# Elastic constant C44, elastic constant C12 and density of crystals of space group I-4m2

Using LAMMPS at the Stillinger-Weber level, we obtained the elastic constant C44, elastic constant C12 and density of 13 crystals of space group I-4m2, as listed below.

```
crystal     C44 (GPa)  C12 (GPa)  density (g/cm³)
Cd3Te2Se        26.68         25             5.84
Cd5TeSe4        32.52         26             5.78
Cd5Se2S3        41.67         26             5.22
Cd2HgTe2Se      24.01         27             6.63
ZnCd2Te3        21.76         27             5.82
Cd5TeSe2S2      35.45         27             5.48
Hg5Te3Se2       19.25         31             8.16
Cd3Hg2SeS4      35.79         31             6.15
Hg5TeSe2S2      23.23         37             8.06
CdHg4S5         32.14         41             7.12
ZnHg4S5         21.62         48             7.13
Zn3Se2S         39.63         50             4.88
Zn5TeSe2S2      31.31         55             4.91
```

Of all entries, Hg5Te3Se2 has the highest density (8.16 g/cm³) and Zn3Se2S the lowest (4.88 g/cm³). Across the table, elastic constant C44 and density broadly move in opposite directions. For Cd3Hg2SeS4 and Zn5TeSe2S2, the trend does not hold: the elastic constant C44 is 35.79 GPa for Cd3Hg2SeS4 and 31.31 GPa for Zn5TeSe2S2, whereas the density is 6.15 g/cm³ and 4.91 g/cm³, respectively, so the density of Cd3Hg2SeS4 is higher. A steady rise of the density is seen when one element is replaced by the next heavier one of its group: Zn5TeSe2S2 4.91 g/cm³, Cd5TeSe2S2 5.48 g/cm³, Hg5TeSe2S2 8.06 g/cm³. For Cd5TeSe4 and CdHg4S5, the elastic constant C44 is nearly identical (32.52 GPa, 32.14 GPa), while the density differs clearly (5.78 g/cm³, 7.12 g/cm³).